# Crystals of space group P4_2/nmc, computed density and mean nearest-neighbour distance

The table holds calculated density and mean nearest-neighbour distance of 10 crystals of space group P4_2/nmc. Method: PET-MAD-S 1.6+D3(BJ). Program: UPET 0.3.1. No calculation is needed for the mean atomic mass. The formula gives it.

```
crystal  mean atomic mass (u)  density (g/cm³)  mean nearest-neighbour distance (Å)
SnS2                       61            3.950                               2.4129
SnO2                       50            7.368                               2.0192
HfO2                       70           10.569                               2.0559
HgBr2                     120            6.070                               2.6503
GeS2                       46            3.383                               2.2346
ZrO2                       41            6.094                               2.0697
SiS2                       31            2.460                               2.1475
TiO2                       27            4.528                               1.8801
PbS2                       90            5.686                               2.5370
ZrS2                       52            4.136                               2.5157
```

HgBr2 has the largest mean nearest-neighbour distance in the table, 2.6503 Å. The smallest mean nearest-neighbour distance belongs to TiO2, with 1.8801 Å. Sorted by mean nearest-neighbour distance, the crystals show a mostly rising mean atomic mass. A crystal with a larger mean nearest-neighbour distance usually has a higher mean atomic mass. GeS2 does not follow this. Its mean nearest-neighbour distance is larger than that of HfO2, 2.2346 Å against 2.0559 Å. Yet its mean atomic mass is lower: 46 u against 70 u. SiS2 and SnO2 form a further exception. SiS2 has the larger mean nearest-neighbour distance (2.1475 Å, with 2.0192 Å for SnO2). Its mean atomic mass is nevertheless lower (31 u, with 50 u for SnO2).